All the values in the table below come from calculations, not measurements: CHGNet 0.3.0 in the chgnet package was used to work out the mean nearest-neighbour distance, elastic constant C13 and elastic constant C11 of 7 crystals of space group P6_3/mmc.

```
crystal,mean nearest-neighbour distance (Å),C13 (GPa),C11 (GPa)
C,1.5441,135,640
SrIn2As2,2.8623,26,29
BaIn2As2,2.9043,24,32
Na3P,2.8828,15,45
La,3.7646,14,15
Na3As,2.9850,7,27
Na3Sb,3.1546,3,16
```

- As a rule, crystals with a higher elastic constant C13 have a smaller mean nearest-neighbour distance, though there are exceptions.
- Compared with Na3P, BaIn2As2 has the higher elastic constant C13 (24 GPa against 15 GPa), yet its mean nearest-neighbour distance of 2.9043 Å is larger than the 2.8828 Å of Na3P.
- The mean elastic constant C13 is 8 GPa for the 3 crystals that contain sodium, and 50 GPa for those that do not.